Silicon vacancies compared by density of states near the Fermi level and defect formation energy

The table lists density of states near the Fermi level and defect formation energy for 12 silicon vacancies, all calculated with PBE in VASP.

\begin{tabular}{lrrrr}
\hline
crystal & crystal structure & defect & DOS within 0.4 eV of the Fermi level (states/eV per atom) & defect formation energy (eV) \\
\hline
Hf5Si3 & P6\_3/mcm & Si vacancy, cell of 31 atoms & 0.60 & 3.9 \\
NiPdSi & P-62m & Si vacancy (next to 6 Ni and 3 Pd), cell of 26 atoms & 0.46 & 3.3 \\
Nb3Si & Pm-3n & Si vacancy, cell of 31 atoms & 1.11 & 3.1 \\
Nb3WSi8 & Immm & Si vacancy (site 3 of 3), cell of 35 atoms & 0.38 & 3.1 \\
VWMo2Si8 & I-4m2 & Si vacancy (next to 2 Mo, 5 Si, 2 V and 1 W), cell of 23 atoms & 0.46 & 2.9 \\
NbW2Si6 & C2/m & Si vacancy (next to 5 Si and 5 W), cell of 26 atoms & 0.36 & 2.8 \\
W3MoSi8 & Cmmm & Si vacancy (next to 3 Mo, 5 Si and 2 W), cell of 35 atoms & 0.30 & 2.5 \\
Ta5Si3 & P6\_3/mcm & Si vacancy, cell of 31 atoms & 0.64 & 2.1 \\
SiAs2 & Pa-3 & Si vacancy, cell of 23 atoms & 0.37 & 1.6 \\
TiNbSi4 & Amm2 & Si vacancy (site 3 of 4), cell of 29 atoms & 0.33 & 0.4 \\
Si7C3 & R3m & Si vacancy (site 7 of 7), cell of 29 atoms & 0.19 & -1.1 \\
Si5Ge2SnC4 & P3m1 & Si vacancy (site 3 of 5), cell of 35 atoms & 0.12 & -1.6 \\
\hline
\end{tabular}

Looking at the defect formation energy alone, the range runs from -1.6 eV for the Si vacancy in Si5Ge2SnC4 to 3.9 eV for the Si vacancy in Hf5Si3. As a rule, a higher defect formation energy goes with a higher density of states near the Fermi level in this table. Compare the Si vacancy in Nb3WSi8 with the Si vacancy in Ta5Si3: the Si vacancy in Nb3WSi8 has the higher defect formation energy, 3.1 eV against 2.1 eV, and still its density of states near the Fermi level (0.38 states/eV per atom) is lower than that of the Si vacancy in Ta5Si3 (0.64 states/eV per atom). In the Si vacancy in Hf5Si3 versus the Si vacancy in Nb3Si the tendency breaks down too. Although the Si vacancy in Hf5Si3 has the higher defect formation energy, at 3.9 eV against 3.1 eV, the density of states near the Fermi level of the Si vacancy in Hf5Si3 (0.60 states/eV per atom) is lower than that of the Si vacancy in Nb3Si (1.11 states/eV per atom).